Using VASP 6.6.1 with PBE, I calculated the volume per atom, maximum atomic spin moment and formation energy of 8 crystals that contain silicon, and these are the values.

| crystal | volume per atom (Å³) | max. spin moment of an atom (μB) | formation energy (eV/atom) |
|---|---|---|---|
| Zr4Co4Si7 (I4/mmm) | 14.17 | 0.00 | -0.830 |
| Y6Ni16Si7 (Fm-3m) | 13.98 | 0.00 | -0.680 |
| Sc6Co16Si7 (Fm-3m) | 12.72 | 0.45 | -0.641 |
| CoNiSi2 (Pmm2) | 11.45 | 0.35 | -0.462 |
| V7Cr3Si6 (P-62m) | 13.04 | 1.80 | -0.425 |
| Mn2Ru3Si3 (Pbam) | 12.82 | 2.26 | -0.354 |
| Mn3SiC (I4/mcm) | 10.61 | 1.83 | -0.245 |
| Mn6SiGeC2 (P4/mmm) | 10.70 | 1.10 | -0.151 |

- The maximum atomic spin moment and the formation energy tend to go together: a larger maximum atomic spin moment mostly comes with a higher formation energy.
- This does not hold for Mn2Ru3Si3 and Mn6SiGeC2. With 2.26 μB against 1.10 μB, Mn2Ru3Si3 has the larger maximum atomic spin moment, yet its formation energy is lower: -0.354 eV/atom against -0.151 eV/atom.
- The formation energy ranges from -0.830 eV/atom for Zr4Co4Si7 to -0.151 eV/atom for Mn6SiGeC2.
- The 3 crystals that contain manganese have a mean formation energy of -0.250 eV/atom, the others one of -0.608 eV/atom.

PBE usually gives volumes slightly larger than measured ones, and so densities that are slightly too low.